**Calculated shear modulus and density of states near the Fermi level of elemental crystals**

Listed below are the shear modulus and density of states near the Fermi level of 11 elemental crystals, as calculated with optB86b-vdW in VASP 6.6.1.

\begin{tabular}{lrr}
\hline
crystal & shear modulus (GPa) & DOS within 0.2 eV of the Fermi level (states/eV per atom) \\
\hline
Os (hcp) & 266 & 0.6 \\
Ru (fcc) & 189 & 1.1 \\
W (bcc) & 151 & 0.5 \\
Mo (bcc) & 121 & 0.6 \\
Co (fcc) & 109 & 1.2 \\
Cu (fcc) & 53 & 0.3 \\
Ge (diamond) & 42 & 0.0 \\
Pd (hcp) & 39 & 2.4 \\
Ti (fcc) & 37 & 1.7 \\
Au (fcc) & 22 & 0.3 \\
Sn (diamond) & 20 & 0.1 \\
\hline
\end{tabular}

A clear correlation between shear modulus and density of states near the Fermi level is not found in the present data. Values of the density of states near the Fermi level range from 0.0 states/eV per atom for Ge to 2.4 states/eV per atom for Pd.